For 18 crystals of space group P1 that contain tellurium, the formation energy, mean nearest-neighbour distance and lattice parameter b were computed at the PBEsol level in the unnamed plane-wave code and are listed here.

| crystal | formation energy (eV/atom) | mean nearest-neighbour distance (Å) | b (Å) |
|---|---|---|---|
| Sc2GeTe2Se2 | −0.9589 | 2.703 | 6.857 |
| MgGa2TeSe3 | −0.6733 | 2.475 | 5.891 |
| Li2ZnGeTe2Se2 | −0.6097 | 2.478 | 6.096 |
| MgZnCd2Te3Se | −0.5485 | 2.591 | 6.259 |
| Zn4Cd8Te4SeS7 | −0.5461 | 2.484 | 8.385 |
| Zn2Cd4Te5S | −0.4189 | 2.593 | 7.563 |
| Zn3Be2CdTe6 | −0.3632 | 2.510 | 7.317 |
| Zn2Cd3HgTe6 | −0.3438 | 2.689 | 7.765 |
| InCuTeS | −0.3199 | 2.403 | 7.132 |
| AlCd2AgTe4 | −0.3058 | 2.679 | 7.802 |
| PdPt3Te2Se2S4 | −0.2952 | 2.338 | 5.789 |
| BeCu2GeTeSe3 | −0.2950 | 2.316 | 5.583 |
| PdPtTeSeS2 | −0.2930 | 2.337 | 5.804 |
| ZnAg2GeTe2Se2 | −0.1994 | 2.515 | 6.084 |
| ZnCu2GeTe3Se | −0.1799 | 2.455 | 5.874 |
| GaAg2BTe3Se | −0.0612 | 2.340 | 6.094 |
| FeGe2Te2Se | 0.0413 | 2.617 | 6.895 |
| GaFe2AgTe4 | 0.1058 | 2.575 | 7.406 |

As a tendency, a larger mean nearest-neighbour distance went with a larger lattice parameter b in this table. The trend did not hold for Sc2GeTe2Se2 and Zn4Cd8Te4SeS7: Sc2GeTe2Se2 had the larger mean nearest-neighbour distance (2.703 Å, against 2.484 Å for Zn4Cd8Te4SeS7), but its lattice parameter b, 6.857 Å, was smaller than that of Zn4Cd8Te4SeS7, 8.385 Å. Averaged over the 6 crystals that contain cadmium, the lattice parameter b was 7.515 Å. For the remaining crystals the mean was 6.292 Å.